# Maximum atomic spin moment and gap between filled and empty levels in a set of point defects in crystals that contain potassium

The table lists 6 point defects in crystals that contain potassium with their maximum atomic spin moment and gap between filled and empty levels. All values were calculated with r2SCAN in the unnamed plane-wave code. The calculations used structures already relaxed with a different method, PBE.

| crystal | crystal structure | defect | max. spin moment of an atom (μB) | gap between filled and empty levels (eV) |
|---|---|---|---|---|
| CsKPdBr4 | Pmmm | K vacancy, cell of 27 atoms | 0.12 | 0.00 |
| KBiTe2 | R-3m | As-doped, −0.8% biaxial strain in the (0001) plane, cell of 28 atoms | 0.17 | 0.00 |
| KLaTi2O6 | P4/mmm | Ti vacancy, cell of 39 atoms | 0.63 | 0.00 |
| KNaH2S2 | Pm | H vacancy (site 2 of 2), cell of 35 atoms | 0.66 | 0.67 |
| KBa3Ru2O9 | P6_3/mmc | O interstitial, cell of 31 atoms | 1.32 | 0.00 |
| KCrP2S7 | C2 | 4.76% As | 2.72 | 1.31 |

The maximum atomic spin moment ranges from 0.12 μB for the K vacancy in CsKPdBr4 to 2.72 μB for KCrP2S7 with 4.76% As. Crystals with a larger maximum atomic spin moment tend to have a larger gap between filled and empty levels as well. The rule is not strict. The O interstitial in KBa3Ru2O9 and the H vacancy in KNaH2S2 break the pattern. With 1.32 μB against 0.66 μB, the O interstitial in KBa3Ru2O9 has the larger maximum atomic spin moment. Its gap between filled and empty levels of 0.00 eV is smaller than the 0.67 eV of the H vacancy in KNaH2S2.